### Band gaps of crystals of space group P-43m

Here we look at 8 crystals of space group P-43m. Their band gaps were calculated with WC in FLEUR MaX-R8.1 and are given in the table. We took the crystal structures as relaxed beforehand with PBE. Unlike the other columns, the mean atomic mass is not calculated here but taken from the formula.

```
crystal     mean atomic mass (u)  band gap (eV)
GaAl3N4                       26          3.251
TaCu3S4                       62          1.884
SiSn3C4                       54          1.557
NaLi4Ag3S4                    42          0.925
Al4SbAs3                      57          0.652
Ge5Sn3                        90          0.000
In4Sb3P                      107          0.000
SiGe7                         67          0.000
```

The mean atomic mass and the band gap mostly move in opposite directions here. The tendency does not hold everywhere. Compare TaCu3S4 and NaLi4Ag3S4: the mean atomic mass is 62 u for TaCu3S4 and 42 u for NaLi4Ag3S4, while the band gap is 1.884 eV for TaCu3S4 and 0.925 eV for NaLi4Ag3S4, so the band gap of TaCu3S4 is larger.